We use UPET 0.3.1 to calculate, with PET-MAD-S 1.6, the elastic constant C13, longitudinal speed of sound and Debye temperature of 20 crystals that contain titanium. The table collects the results.

```json
[
  {"crystal": "TiAlN2 (R3m)", "C13 (GPa)": 112.39, "longitudinal speed of sound (km/s)": 9.4, "elastic Debye temperature (K)": 770.9},
  {"crystal": "Ti3V3Al2C4 (P-3m1)", "C13 (GPa)": 86.22, "longitudinal speed of sound (km/s)": 8.4, "elastic Debye temperature (K)": 758.4},
  {"crystal": "Ti4WC2N3 (R3m)", "C13 (GPa)": 183.95, "longitudinal speed of sound (km/s)": 7.8, "elastic Debye temperature (K)": 681.2},
  {"crystal": "Ti2SiN (P6_3/mmc)", "C13 (GPa)": 136.96, "longitudinal speed of sound (km/s)": 8.2, "elastic Debye temperature (K)": 676.7},
  {"crystal": "Ti3NbAl2N2 (P3m1)", "C13 (GPa)": 97.74, "longitudinal speed of sound (km/s)": 7.8, "elastic Debye temperature (K)": 666.3},
  {"crystal": "ZrTiCS (R3m)", "C13 (GPa)": 99.16, "longitudinal speed of sound (km/s)": 7.5, "elastic Debye temperature (K)": 613.7},
  {"crystal": "Ti3Al2Mo3C4 (P-3m1)", "C13 (GPa)": 112.10, "longitudinal speed of sound (km/s)": 7.2, "elastic Debye temperature (K)": 603.6},
  {"crystal": "ZrHfTiN3 (P3m1)", "C13 (GPa)": 154.70, "longitudinal speed of sound (km/s)": 6.8, "elastic Debye temperature (K)": 586.3},
  {"crystal": "HfTiN2 (P-3m1)", "C13 (GPa)": 173.49, "longitudinal speed of sound (km/s)": 6.6, "elastic Debye temperature (K)": 568.8},
  {"crystal": "TiAl (P4/mmm)", "C13 (GPa)": 88.05, "longitudinal speed of sound (km/s)": 7.3, "elastic Debye temperature (K)": 561.2},
  {"crystal": "TiV2H4 (I4_1/a)", "C13 (GPa)": 93.55, "longitudinal speed of sound (km/s)": 6.5, "elastic Debye temperature (K)": 533.7},
  {"crystal": "Ti4Al3 (P6_3/m)", "C13 (GPa)": 53.90, "longitudinal speed of sound (km/s)": 6.7, "elastic Debye temperature (K)": 510.4},
  {"crystal": "TiAlWC (P-3m1)", "C13 (GPa)": 106.15, "longitudinal speed of sound (km/s)": 6.1, "elastic Debye temperature (K)": 509.7},
  {"crystal": "Ti3S4 (P6_3/m)", "C13 (GPa)": 40.91, "longitudinal speed of sound (km/s)": 6.3, "elastic Debye temperature (K)": 472.0},
  {"crystal": "TiTa2N3 (I4/mmm)", "C13 (GPa)": 116.08, "longitudinal speed of sound (km/s)": 5.9, "elastic Debye temperature (K)": 468.2},
  {"crystal": "TiTa2NbN4 (R3m)", "C13 (GPa)": 199.94, "longitudinal speed of sound (km/s)": 5.8, "elastic Debye temperature (K)": 464.4},
  {"crystal": "HfTiAsC (P3m1)", "C13 (GPa)": 105.94, "longitudinal speed of sound (km/s)": 5.4, "elastic Debye temperature (K)": 411.9},
  {"crystal": "TiMoN2 (R3m)", "C13 (GPa)": 198.11, "longitudinal speed of sound (km/s)": 6.6, "elastic Debye temperature (K)": 370.7},
  {"crystal": "TiIr2W (P4/mmm)", "C13 (GPa)": 145.42, "longitudinal speed of sound (km/s)": 4.6, "elastic Debye temperature (K)": 315.1},
  {"crystal": "Cs2TiWCl6 (P-3m1)", "C13 (GPa)": 19.63, "longitudinal speed of sound (km/s)": 3.1, "elastic Debye temperature (K)": 197.4}
]
```

We find the highest elastic constant C13 for TiTa2NbN4, at 199.94 GPa, and the lowest elastic constant C13 for Cs2TiWCl6, at 19.63 GPa. Across the table, the elastic constant C13 and the Debye temperature vary without a clear pattern between them. The mean elastic constant C13 comes to 152.60 GPa for the 9 crystals that contain nitrogen, against 86.46 GPa for the rest. Whether all of these crystals can be made remains open, since calculations of this kind do not settle it. Some exist only on paper.